### Computed density and mean nearest-neighbour distance across crystals of space group Pa-3

The table lists density and mean nearest-neighbour distance for 9 crystals of space group Pa-3. All values were calculated with LDA in the unnamed plane-wave code.

\begin{tabular}{lrr}
\hline
crystal & density (g/cm³) & mean nearest-neighbour distance (Å) \\
\hline
AuSb2 & 10.062 & 2.747 \\
TaO2 & 11.364 & 2.041 \\
IrO2 & 13.244 & 1.975 \\
TaS2 & 7.656 & 2.448 \\
RuO2 & 8.097 & 1.957 \\
TaSe2 & 9.154 & 2.571 \\
NbO2 & 6.657 & 2.042 \\
PdSb2 & 8.802 & 2.655 \\
ZnSb2 & 7.300 & 2.713 \\
\hline
\end{tabular}

Mean nearest-neighbour distance spans from 1.957 Å for RuO2 to 2.747 Å for AuSb2. So AuSb2 has the largest mean nearest-neighbour distance and RuO2 the smallest mean nearest-neighbour distance. Compare density with mean nearest-neighbour distance. No clear pattern emerges in this table.